Below are the maximum gap near the Fermi level and maximum atomic spin moment of 11 point defects in crystals that contain oxygen. All values come from LAK calculations run in VASP. For the structures, we relied on a prior relaxation with PBEsol.

```
crystal,crystal structure,defect,max. gap near the Fermi level (eV),max. spin moment of an atom (μB)
Si3GeO8,P-4,"Si vacancy (site 2 of 2), cell of 23 atoms",2.75,0.76
YVO4,I4_1/amd,"V vacancy, cell of 35 atoms",1.21,0.40
ScInO3,R3c,"Zn-doped, cell of 40 atoms",3.66,0.11
ScAlO3,R3c,"Al vacancy, cell of 39 atoms",4.88,0.44
ScInCu2O4,R-3m,"Cu-on-In antisite, cell of 32 atoms",1.07,0.84
Ba2SrSn3O9,P4/mmm,"Fe-doped, cell of 30 atoms",0.91,3.59
Si2CO6,C2,25% B,6.83,0.22
ZnCdW2O8,P2,"W vacancy (6-fold site), cell of 23 atoms",1.53,1.08
Na5ReO6,C2/m,"Na vacancy (site 2 of 3), cell of 35 atoms",2.24,0.30
ZrGeO4,I4_1/a,"Ga-doped, cell of 24 atoms",4.71,0.11
Si2N2O,Cmc2_1,"Ga-doped, cell of 30 atoms",5.16,0.13
```

The maximum gap near the Fermi level and the maximum atomic spin moment mostly move in opposite directions here. A crystal with a larger maximum gap near the Fermi level usually has a smaller maximum atomic spin moment. The trend does not hold for Si2CO6 with 25% B and Zn-doped ScInO3. The maximum gap near the Fermi level is 6.83 eV for Si2CO6 with 25% B and 3.66 eV for Zn-doped ScInO3, while the maximum atomic spin moment is 0.22 μB for Si2CO6 with 25% B, which is larger than the 0.11 μB of Zn-doped ScInO3.